The table lists the minimum direct gap and volume per atom of 7 crystals of space group I-42m, calculated with r2SCAN in the unnamed plane-wave code.

| crystal | minimum direct gap (eV) | volume per atom (Å³) |
|---|---|---|
| ZrHf2SnS8 | 1.6 | 20.841 |
| TlCd2AgSe4 | 0.2 | 29.057 |
| CdAg2SiS4 | 1.6 | 22.278 |
| BaCaSn2O6 | 2.4 | 13.342 |
| ZnGa2SiN4 | 3.0 | 10.783 |
| Hf3SnO8 | 4.5 | 11.215 |
| LaAl2BiO6 | 3.1 | 10.812 |

The largest volume per atom in the table belongs to TlCd2AgSe4, at 29.057 Å³, and the smallest to ZnGa2SiN4, at 10.783 Å³. A larger minimum direct gap mostly goes with a smaller volume per atom in this table. Compared with ZnGa2SiN4, Hf3SnO8 goes against the tendency. Its minimum direct gap is larger (4.5 eV against 3.0 eV), but its volume per atom is larger (11.215 Å³ against 10.783 Å³). Crystals that contain oxygen, 3 in number, have a mean volume per atom of 11.790 Å³, while the rest average 20.740 Å³.